# Density of states near the Fermi level and work function of films with (001) faces: calculated values

The table below gives the density of states near the Fermi level and work function of 7 films with (001) faces, calculated with PBE+rVV10L in VASP. Before these calculations, the structures were relaxed with PBEsol.

| crystal | crystal structure | film | DOS within 0.2 eV of the Fermi level (states/eV per atom) | work function (eV) |
|---|---|---|---|---|
| Ta(001) | Pm-3n | 3.3 Å | 1.878 | 4.4 |
| Ir(001) | fcc | 5.8 Å | 1.185 | 5.4 |
| MoGe2(001) | I4/mmm | 8.2 Å | 0.696 | 4.4 |
| CaSi(001) | Cmcm | 7.7 Å | 0.474 | 3.5 |
| ZrSi2(001) | Cmcm | 7.3 Å | 0.382 | 4.3 |
| ZrN(001) | rock salt | 11.4 Å | 0.350 | 2.4 |
| Li4RhH4(001) | I4/m | 6.1 Å | 0.173 | 3.2 |

At 1.878 states/eV per atom, the density of states near the Fermi level of Ta(001) is the highest in the table. That of Li4RhH4(001), at 0.173 states/eV per atom, is the lowest. There is a general tendency for the density of states near the Fermi level to be higher where the work function is larger. An exception can be seen in Ir(001), whose work function (5.4 eV) is larger than that of Ta(001) (4.4 eV), while its density of states near the Fermi level (1.185 states/eV per atom) is lower than that of Ta(001) (1.878 states/eV per atom).